## Single layers that contain selenium: mean nearest-neighbour distance, work function and density of states near the Fermi level

The mean nearest-neighbour distance, work function and density of states near the Fermi level in this table come from WC calculations in SIESTA and cover 10 single layers that contain selenium.

| crystal | mean nearest-neighbour distance (Å) | work function (eV) | DOS within 0.2 eV of the Fermi level (states/eV per atom) |
|---|---|---|---|
| ReSeS | 2.4509 | 4.283 | 0.67 |
| HfVSe2S2 | 2.4646 | 5.583 | 0.43 |
| VSe2 | 2.4974 | 5.155 | 0.45 |
| HfWSe2S2 | 2.4980 | 5.088 | 0.52 |
| HfTaSe2S2 | 2.5232 | 5.070 | 0.34 |
| TaWSe4 | 2.5878 | 5.549 | 0.52 |
| TaSe2 | 2.6036 | 4.778 | 0.59 |
| HfNbSe4 | 2.6262 | 5.073 | 0.44 |
| HfSnSe4 | 2.6909 | 5.915 | 0.21 |
| ZrSnSe4 | 2.7082 | 5.926 | 0.22 |

Sorting by density of states near the Fermi level puts the crystals roughly, but not exactly, in order of falling work function. One exception is TaWSe4: its density of states near the Fermi level is higher than that of HfTaSe2S2 (0.52 states/eV per atom against 0.34 states/eV per atom), yet its work function is larger (5.549 eV against 5.070 eV).